# Electron affinity, band gap and surface energy of films with (11-20) faces that contain nitrogen

The following table gives calculated electron affinity, band gap and surface energy for 8 films with (11-20) faces that contain nitrogen. The calculations used r2SCAN and were carried out in the unnamed plane-wave code.

| crystal | crystal structure | film | electron affinity (eV) | band gap (eV) | surface energy (J/m²) |
|---|---|---|---|---|---|
| ZnGeN2(11-20) | R3m | 9.7 Å | 4.88 | 0.536 | 1.3 |
| InBPN(11-20) | P3m1 | 5.1 Å | 4.43 | 0.666 | 0.8 |
| YScInN3(11-20) | P3m1 | 6.7 Å | 2.66 | 1.220 | 2.1 |
| ScAlGaN3(11-20) | P3m1 | 4.8 Å | 2.87 | 1.729 | 1.8 |
| ZrZnN2(11-20) | P3m1 | 4.9 Å | 2.26 | 2.013 | 1.7 |
| GaAlN2(11-20) | R3m | 7.8 Å | 3.43 | 2.330 | 2.3 |
| CdCN2(11-20) | R-3m | 15.9 Å | 2.53 | 2.534 | 0.6 |
| BN(11-20) | wurtzite | 12.8 Å | 2.35 | 4.567 | 2.4 |

The electron affinity spans a range from 2.26 eV for ZrZnN2(11-20) up to 4.88 eV for ZnGeN2(11-20). In most rows, a larger electron affinity is paired with a smaller band gap. Treat this as a tendency, not a rule. GaAlN2(11-20) and YScInN3(11-20) go against this tendency. The electron affinity of GaAlN2(11-20) (3.43 eV) is larger than that of YScInN3(11-20) (2.66 eV), yet its band gap (2.330 eV) is larger than the band gap of YScInN3(11-20) (1.220 eV).